Crystals of space group P4/mmm: calculated birefringence, electronic permittivity and Poisson's ratio

Using Quantum ESPRESSO 7.5 with PBEsol, birefringence, electronic permittivity and Poisson's ratio were calculated for 11 crystals of space group P4/mmm. The table gives the results.

```json
[
  {"crystal": "K2AlF5", "birefringence, extraordinary less ordinary index": 0.025, "electronic relative permittivity": 1.869, "Poisson's ratio": 0.272},
  {"crystal": "BaSrF4", "birefringence, extraordinary less ordinary index": 0.003, "electronic relative permittivity": 2.353, "Poisson's ratio": 0.308},
  {"crystal": "YHF2", "birefringence, extraordinary less ordinary index": 0.188, "electronic relative permittivity": 2.377, "Poisson's ratio": 0.313},
  {"crystal": "CsRbCl2", "birefringence, extraordinary less ordinary index": -0.001, "electronic relative permittivity": 2.444, "Poisson's ratio": 0.296},
  {"crystal": "RbN3", "birefringence, extraordinary less ordinary index": 0.412, "electronic relative permittivity": 2.538, "Poisson's ratio": 0.374},
  {"crystal": "CsN3", "birefringence, extraordinary less ordinary index": 0.401, "electronic relative permittivity": 2.714, "Poisson's ratio": 0.368},
  {"crystal": "Na2BrCl", "birefringence, extraordinary less ordinary index": -0.003, "electronic relative permittivity": 2.747, "Poisson's ratio": 0.263},
  {"crystal": "NaLiCl2", "birefringence, extraordinary less ordinary index": 0.000, "electronic relative permittivity": 2.764, "Poisson's ratio": 0.245},
  {"crystal": "K2BrCl", "birefringence, extraordinary less ordinary index": 0.005, "electronic relative permittivity": 2.835, "Poisson's ratio": 0.277},
  {"crystal": "NaLiH2", "birefringence, extraordinary less ordinary index": -0.014, "electronic relative permittivity": 3.648, "Poisson's ratio": 0.143},
  {"crystal": "Li4SeS", "birefringence, extraordinary less ordinary index": 0.001, "electronic relative permittivity": 4.202, "Poisson's ratio": 0.190}
]
```

The Poisson's ratio ranges from 0.143 for NaLiH2 to 0.374 for RbN3. Crystals with a higher birefringence mostly have a higher Poisson's ratio as well, though not in every case. Compare K2AlF5 with BaSrF4. The birefringence of K2AlF5 is 0.025, that of BaSrF4 0.003, and yet the Poisson's ratio of K2AlF5 (0.272) is lower than that of BaSrF4 (0.308). Mean Poisson's ratio: 0.193 for the 3 crystals that contain lithium, 0.309 for all others.